# Table of band gaps for crystals that contain barium

The table holds calculated band gaps. It covers 7 crystals that contain barium. The method is PBE+D3(BJ), and the program is CP2K 2026.2. The structures used here come from an earlier relaxation with r2SCAN. The column of mean atomic mass comes from the chemical formula alone.

```
crystal	structure	mean atomic mass (u)	band gap (eV)
BaCdPF	P4/nmm	74.9	1.2
Ba2H3Se6N	P-62m	63.8	0.2
Ba3SrH6Se12N2	P-6	61.7	0.2
BaH2	rutile	46.4	1.9
BaH2	fluorite	46.4	1.3
BaH2	Pnma	46.4	2.8
BaH2	P6_3/mmc	46.4	1.7
```

A larger band gap tends to go with a lower mean atomic mass. Compare BaCdPF with Ba3SrH6Se12N2. The band gap of BaCdPF, 1.2 eV, is larger than the 0.2 eV of Ba3SrH6Se12N2. The mean atomic mass of BaCdPF, 74.9 u, is higher than the 61.7 u of Ba3SrH6Se12N2. This goes against the tendency.